Results for crystals that contain titanium: volume per atom, degree of spin polarisation near the Fermi level and density

Below are volume per atom, degree of spin polarisation near the Fermi level and density of 9 crystals that contain titanium, all computed with AM05 using VASP.

| crystal | structure | volume per atom (Å³) | degree of spin polarisation (%) | density (g/cm³) |
|---|---|---|---|---|
| TiVO4 | I-4m2 | 11.050 | 89.18 | 4.1 |
| SrTiFe2O6 | R32 | 10.486 | 66.11 | 5.4 |
| TiCr3N4 | Pm-3m | 8.719 | 49.40 | 6.2 |
| TiNbAl2Co4 | P4/mmm | 12.347 | 44.27 | 7.2 |
| TiCo3 | Cu3Au type | 11.096 | 36.51 | 8.4 |
| Ti3Mn3Sn2 | P-6m2 | 15.309 | 8.44 | 7.4 |
| TiSi2 | fluorite | 16.801 | 7.71 | 3.4 |
| Ti3Mn | Cu3Au type | 15.168 | 0.34 | 5.4 |
| Ti3Cu4 | I4/mmm | 13.473 | 0.17 | 7.0 |

Of all entries, TiVO4 has the highest degree of spin polarisation near the Fermi level, at 89.18 %, and Ti3Cu4 the lowest, at 0.17 %. A larger volume per atom mostly goes with a lower degree of spin polarisation near the Fermi level. One case against the tendency is TiVO4 versus TiCr3N4: volume per atom 11.050 Å³ against 8.719 Å³, but degree of spin polarisation near the Fermi level 89.18 % against 49.40 %, so the degree of spin polarisation near the Fermi level of TiVO4 is higher. The volume per atom of TiVO4 (11.050 Å³) is close to that of TiCo3 (11.096 Å³), while the degrees of spin polarisation near the Fermi level differ clearly (89.18 % and 36.51 %).